## Summary of band gap and density for crystals of space group P1

The table below lists the band gap and density of 14 crystals of space group P1, calculated at the PBE level with VASP.

| crystal | band gap (eV) | density (g/cm³) |
|---|---|---|
| GaInP6O18 | 4.55 | 3.2 |
| Na2Li2B2O5 | 4.07 | 2.3 |
| Al10GaBN12 | 3.65 | 3.5 |
| Mg4HfSi2SnN8 | 2.32 | 4.7 |
| Zr2Zn4SiGeN8 | 2.24 | 5.4 |
| Si2Ge3SnN8 | 1.78 | 5.2 |
| Cs4GaB3Se12 | 1.63 | 4.1 |
| Al5In3As4P4 | 1.28 | 3.9 |
| MgZnGeSnN4 | 1.19 | 5.4 |
| Al2In2As3P | 0.71 | 4.4 |
| Pb4AsTe2Br | 0.26 | 7.6 |
| V2WMoO8 | 0.00 | 6.9 |
| AlIn4Sb4As | 0.00 | 5.2 |
| Ni2PtRuSi2Ge2 | 0.00 | 9.0 |

The highest density belongs to Ni2PtRuSi2Ge2 (9.0 g/cm³) and the lowest to Na2Li2B2O5 (2.3 g/cm³). A higher density tends to go with a smaller band gap, although not in every case. This does not hold for every pair. Zr2Zn4SiGeN8 has the higher density (5.4 g/cm³ against 4.4 g/cm³ for Al2In2As3P), yet its band gap is larger: 2.24 eV against 0.71 eV. The 3 crystals that contain boron have a mean density of 3.3 g/cm³, against 5.5 g/cm³ for the remainder.